Shear modulus, bulk modulus and density of crystals that contain lead

In the table below, 8 crystals that contain lead are listed together with their shear modulus, bulk modulus and density, which were calculated with PBE+D3(BJ) using GPAW 26.7.0.

| crystal | shear modulus (GPa) | bulk modulus (GPa) | density (g/cm³) |
|---|---|---|---|
| LaPb3 (Cu3Au type) | 25.57 | 54 | 10.781 |
| LaSnPb2 (P4/mmm) | 27.28 | 56 | 9.799 |
| PbO (P4/nmm) | 12.76 | 30 | 9.212 |
| CdPbI4 (P2/m) | 7.51 | 15 | 5.926 |
| SnPbI6 (R3) | 5.56 | 12 | 5.527 |
| TiPbI6 (R3) | 7.47 | 13 | 5.507 |
| TiPbBr6 (R3) | 6.25 | 13 | 4.807 |
| TiPbCl6 (R3) | 5.79 | 14 | 3.570 |

A higher shear modulus tends to go with a higher bulk modulus in this table. This does not hold for TiPbI6 and TiPbCl6. The shear modulus of TiPbI6 is higher (7.47 GPa against 5.79 GPa), but its bulk modulus is lower (13 GPa against 14 GPa).